## Calculated effective hole mass, ionisation energy and mean nearest-neighbour distance of sheets that contain indium

Below are the effective hole mass, ionisation energy and mean nearest-neighbour distance of 6 sheets that contain indium. All values come from calculations with rev-vdW-DF2 in VASP.

| crystal | form | hole mass (mₑ) | ionisation energy (eV) | mean nearest-neighbour distance (Å) |
|---|---|---|---|---|
| InS | 2 layers | 3.302 | 6.30 | 2.542 |
| AlIn2Se3 | single layer | 2.909 | 6.18 | 2.513 |
| InSe | 3 layers | 1.491 | 5.67 | 2.672 |
| Al2InTlBr8 | 2 layers | 0.862 | 6.37 | 2.624 |
| GaInS3 | single layer | 0.766 | 6.92 | 2.348 |
| InBr | single layer | 0.617 | 5.21 | 3.016 |

In general, a higher ionisation energy goes with a smaller mean nearest-neighbour distance in this table. An exception is Al2InTlBr8 against AlIn2Se3: Al2InTlBr8 has the higher ionisation energy of the two (6.37 eV against 6.18 eV), yet its mean nearest-neighbour distance of 2.624 Å is larger than that of AlIn2Se3 (2.513 Å). Among these crystals, InBr has the largest mean nearest-neighbour distance, at 3.016 Å, while GaInS3 has the smallest, at 2.348 Å.